Below are 13 crystals that contain cadmium with their band gaps. The values come from HSE06@PBE calculations in GPAW 26.7.0. All structures were first relaxed using PBEsol. The mean atomic mass needs no calculation beyond the formula itself.

```
crystal        structure  band gap (eV)  mean atomic mass (u)
Cd5PbTeSe2S3          Cm          1.340                 95.91
Zn3Cd3SeS5            Cm          2.308                 64.39
Cd2SiSnO6             R3          3.252                 46.76
Mg2ZnCdTe4         P-42m          2.350                 92.10
Cd3Se2S             Imm2          1.526                 87.87
Zn2CdHgS4             P1          2.030                 71.50
Cd7HgTe8              Cm          1.270                125.52
Mg3CdTe4              Cm          2.608                 86.97
Mg3ZnCd2Se3S3       P31m          2.588                 58.02
CdSnO3               R3c          2.336                 55.82
ZnCd2Te3            Imm2          1.626                112.17
Mg4CdO5               Cm          3.389                 28.96
ZnCdHg10Te12          P1          0.751                154.79
```

Where the mean atomic mass is higher, the band gap is mostly smaller. The tendency does not hold for Mg2ZnCdTe4 and Zn2CdHgS4. Although Mg2ZnCdTe4 has the higher mean atomic mass of the two (92.10 u, 71.50 u), its band gap of 2.350 eV is larger than the 2.030 eV of Zn2CdHgS4. Likewise, Mg3CdTe4 and CdSnO3 do not follow the pattern. Mg3CdTe4 has the higher mean atomic mass, 86.97 u against 55.82 u. Its band gap, however, is larger than the one obtained for CdSnO3: 2.608 eV compared with 2.336 eV. The mean band gap is 2.992 eV over the 3 crystals that contain oxygen and 1.840 eV over the remainder.